## Comparison of crystals that contain magnesium by band gaps

The table lists band gaps for 13 crystals that contain magnesium, calculated with DD-r2SCANH in VASP. Structure relaxation precedes these calculations and uses r2SCAN. Mean atomic masses come from the chemical formulas, not from the calculations.

| crystal | band gap (eV) | mean atomic mass (u) |
|---|---|---|
| MgF2 (rutile) | 13.669 | 21 |
| MgO (rock salt) | 8.504 | 20 |
| MgO2 (Pa-3) | 8.446 | 19 |
| MgC2 (P4_2/mnm) | 4.744 | 16 |
| MgC2 (C2/m) | 4.568 | 16 |
| CaMgC4 (Cmmm) | 4.421 | 19 |
| Ca3MgC8 (Immm) | 4.350 | 20 |
| Mg2AlCuS4 (I-42m) | 4.046 | 33 |
| Mg3CdSe4 (P-43m) | 3.651 | 63 |
| Mg2HgC3N6 (C2/m) | 3.346 | 31 |
| Mg4Se3O (Pm-3m) | 3.091 | 44 |
| CsMg4P3 (P4/mmm) | 2.457 | 40 |
| MgCd3Se4 (P-43m) | 2.341 | 85 |

The band gap ranges from 2.341 eV for MgCd3Se4 to 13.669 eV for MgF2. Across the table, mean atomic masses and band gaps mostly move in opposite directions. Not every pair follows the rule. The mean atomic mass of MgF2 is higher than that of MgC2 (C2/m), 21 u against 16 u, yet its band gap, 13.669 eV, is larger than that of MgC2 (C2/m), 4.568 eV. Averaged over the 3 crystals that contain selenium, the band gap is 3.028 eV. The others average 5.855 eV.